**Results for crystals that contain silicon: maximum atomic spin moments**

Below, the maximum atomic spin moments are listed for 17 crystals that contain silicon. These values were obtained from calculations with r2SCAN in VASP 6.6.1. Before these calculations, the structures were relaxed with PBE+U. No calculation was needed for the mean atomic mass, since it follows from the formula. Some of the crystals here exist only on paper, and calculations of this kind cannot show whether all of them can be made.

| crystal | max. spin moment of an atom (μB) | mean atomic mass (u) |
|---|---|---|
| V3SiO8 (I222) | 1.22 | 26 |
| MgNi3Si2O8 (P-3m1) | 1.66 | 27 |
| V2SiO5 (Cmc2_1) | 1.81 | 26 |
| KVSiO4 (P6_3) | 1.82 | 26 |
| CaCrSi2O7 (Cmcm) | 2.04 | 24 |
| BaCrSi2O7 (Cmcm) | 2.05 | 32 |
| Cs2CoSiO4 (Cmc2_1) | 2.61 | 52 |
| SrCo2Si2O7 (Pmn2_1) | 2.63 | 31 |
| K2CoSiO4 (Pc) | 2.64 | 29 |
| K2Co2Si2O7 (P-31m) | 2.71 | 28 |
| Ca2Cr2SiO7 (P-42_1m) | 2.75 | 27 |
| KCrSi3O8 (P-1) | 2.86 | 23 |
| FeAg2SiO4 (Pc) | 3.69 | 45 |
| KFeSiO4 (Pna2_1) | 4.06 | 27 |
| LiFeSiO4 (Pnma) | 4.15 | 22 |
| K2MnSi2O6 (C222_1) | 4.47 | 26 |
| Li2Mn2Si2O7 (Ama2) | 4.57 | 22 |

The maximum atomic spin moment ranges from 1.22 μB for V3SiO8 to 4.57 μB for Li2Mn2Si2O7. In this table, the mean atomic mass does not follow the maximum atomic spin moment in any clear way. The 3 crystals that contain vanadium have a mean maximum atomic spin moment of 1.62 μB, and the others one of 3.06 μB. For Cs2CoSiO4 and K2CoSiO4, the maximum atomic spin moment is nearly the same, 2.61 μB against 2.64 μB. Their mean atomic masses, however, are clearly different, 52 u against 29 u.